Crystals that contain scandium: mean nearest-neighbour distance and band gap

Each row of the table is one of 16 crystals that contain scandium. The columns give the mean nearest-neighbour distance and band gap. All entries were obtained with r2SCAN in VASP.

| crystal | structure | mean nearest-neighbour distance (Å) | band gap (eV) |
|---|---|---|---|
| YScB2O6 | R-3 | 1.5448 | 5.17 |
| ScAl2GaO6 | P-3m1 | 1.9008 | 4.14 |
| ScAlMgO4 | R3m | 1.9262 | 5.05 |
| ScGaO3 | Cm | 1.9465 | 3.41 |
| ScTaO4 | Cmc2_1 | 1.9570 | 4.09 |
| ScGa2InO6 | Imm2 | 1.9811 | 2.93 |
| ScAl2In2N5 | I-4m2 | 2.0101 | 1.51 |
| Sc2CdO4 | spinel | 2.1362 | 3.38 |
| KScSn2O6 | P4/mmm | 2.1519 | 2.29 |
| LaSc6AlN8 | C2/m | 2.1543 | 0.00 |
| Sc2AlInN4 | Cm | 2.1620 | 1.70 |
| ScAlIn2N4 | Cmmm | 2.1884 | 1.54 |
| Y2ScAlInN5 | Imm2 | 2.2469 | 1.29 |
| YSc2InN4 | C2/m | 2.2846 | 1.33 |
| Sc3Al3Ga2As8 | Cmm2 | 2.5006 | 0.96 |
| Sc8Te | P-62m | 3.0589 | 0.00 |

The 8 crystals that contain oxygen have a mean band gap of 3.81 eV. The others have a mean of 1.04 eV. The table shows a tendency. A larger band gap usually comes with a smaller mean nearest-neighbour distance. An exception appears with YSc2InN4 and LaSc6AlN8. With 1.33 eV, YSc2InN4 has the larger band gap, while LaSc6AlN8 has 0.00 eV. The mean nearest-neighbour distance of YSc2InN4, 2.2846 Å, is larger than the 2.1543 Å of LaSc6AlN8.